The entries of the following table give the density and mean nearest-neighbour distance of 9 crystals that contain niobium, as computed with PBE in GPAW. Of the quantities in the table, the mean atomic mass is the one that follows from the formula rather than from a calculation.

| crystal | structure | mean atomic mass (u) | density (g/cm³) | mean nearest-neighbour distance (Å) |
|---|---|---|---|---|
| TaNbW2 | Pmmm | 160.4 | 15.707 | 2.80 |
| NbW2Mo | Pm | 139.1 | 14.077 | 2.76 |
| TiNbAl2Pt4 | P4/mmm | 121.9 | 12.997 | 2.75 |
| NbAlW3N5 | P3m1 | 74.1 | 12.056 | 2.17 |
| TaNbNi6 | Pmm2 | 78.3 | 10.508 | 2.54 |
| Nb5MoB3C3 | P3m1 | 52.4 | 7.534 | 2.21 |
| LaNbC2 | P4/mmm | 64.0 | 7.107 | 2.46 |
| NbP | zinc blende | 61.9 | 4.740 | 2.42 |
| NbVO4 | Imm2 | 34.6 | 3.184 | 1.88 |

Among all entries, the largest mean nearest-neighbour distance is found for TaNbW2 and the smallest mean nearest-neighbour distance for NbVO4, with values of 2.80 Å and 1.88 Å respectively. On the whole, the mean nearest-neighbour distance follows the mean atomic mass, with crystals of higher mean atomic mass mostly showing a larger mean nearest-neighbour distance. The trend does not hold for every pair. For NbAlW3N5 the mean atomic mass is 74.1 u, higher than the 61.9 u of NbP, but the mean nearest-neighbour distance of NbAlW3N5 is 2.17 Å, which is smaller than the 2.42 Å found for NbP.

It should be kept in mind that such calculations say nothing about whether each of these crystals can be made. Some are known only on paper.